# Table of formation energy, mean nearest-neighbour distance and density: crystals of space group Amm2

Values: formation energy, mean nearest-neighbour distance and density of 9 crystals of space group Amm2, obtained from PET-OMAD-S+D3(BJ) calculations run in UPET.

```
crystal         formation energy (eV/atom)  mean nearest-neighbour distance (Å)  density (g/cm³)
Al2In4B2Sb3As5                      0.0690                               2.3470            5.531
In4As3P                            -0.1293                               2.5671            5.564
GaInAs2                            -0.1819                               2.4812            5.652
Ga4As3P                            -0.2893                               2.3800            5.195
AlGa3As3P                          -0.3075                               2.3852            4.760
Al4As3P                            -0.3923                               2.3944            3.488
Al2Ga2AsP3                         -0.4026                               2.3505            3.690
MgZnCd2Se4                         -0.6724                               2.4945            5.178
CsPbIBr2                           -1.4023                               3.1003            5.003
```

Crystals with a higher formation energy mostly have a higher density as well. Al4As3P goes against this: its formation energy is higher than that of CsPbIBr2 (-0.3923 eV/atom against -1.4023 eV/atom), yet its density is lower (3.488 g/cm³ against 5.003 g/cm³). The same holds for Al2In4B2Sb3As5 relative to GaInAs2: with 0.0690 eV/atom against -0.1819 eV/atom, Al2In4B2Sb3As5 has the higher formation energy, and its density is nevertheless lower, at 5.531 g/cm³ against 5.652 g/cm³.